## Calculated maximum shift of a host atom, outward shift of the neighbours and defect formation energy: titanium vacancies

For 9 titanium vacancies, we calculated the maximum shift of a host atom, outward shift of the neighbours and defect formation energy with MACE-MPA-0+D3(BJ), using MACE. The results are collected in the table.

| crystal | crystal structure | defect | max. shift of a host atom (Å) | mean outward shift of neighbours (Å) | defect formation energy (eV) |
|---|---|---|---|---|---|
| BaTiO3 | P4mm | Ti vacancy, cell of 29 atoms | 0.34 | 0.180 | 13.8 |
| TiSnSeS3 | P3m1 | Ti vacancy, cell of 23 atoms | 0.74 | 0.265 | 6.3 |
| TiGaCl6 | – | Ti vacancy, sheet, cell of 31 atoms | 0.96 | 0.246 | 3.2 |
| TiSnS4 | P-3m1 | Ti vacancy, cell of 23 atoms | 0.90 | 0.057 | 5.3 |
| Ti2Sn2SeS7 | P3m1 | Ti vacancy (next to 6 S), cell of 35 atoms | 0.83 | −0.212 | 5.1 |
| Ti3GeO8 | P2/m | Ti vacancy (site 1 of 2), cell of 47 atoms | 0.19 | 0.107 | 13.6 |
| BaSrTi2O6 | Cm | Ti vacancy (site 2 of 2), cell of 29 atoms | 0.22 | 0.106 | 14.1 |
| TiCdCu2S4 | I-42m | Ti vacancy, cell of 31 atoms | 0.27 | −0.241 | 5.6 |
| SrTiO3 | Amm2 | Ti vacancy, cell of 29 atoms | 0.20 | 0.073 | 14.8 |

The highest defect formation energy in the table belongs to the Ti vacancy in SrTiO3 and the lowest defect formation energy to the Ti vacancy in TiGaCl6. The defect formation energy and the maximum shift of a host atom tend to move in opposite directions in this table, although not every pair of crystals follows the pattern. The Ti vacancy in BaSrTi2O6 and the Ti vacancy in Ti3GeO8 go against this tendency. The defect formation energy is 14.1 eV for the Ti vacancy in BaSrTi2O6 and 13.6 eV for the Ti vacancy in Ti3GeO8, so it is higher for the Ti vacancy in BaSrTi2O6, but the maximum shift of a host atom of the Ti vacancy in BaSrTi2O6 is larger: 0.22 Å compared with 0.19 Å. Each defect is neutral. Atoms added or removed are exchanged with the pure elements, and the energies are given on that basis.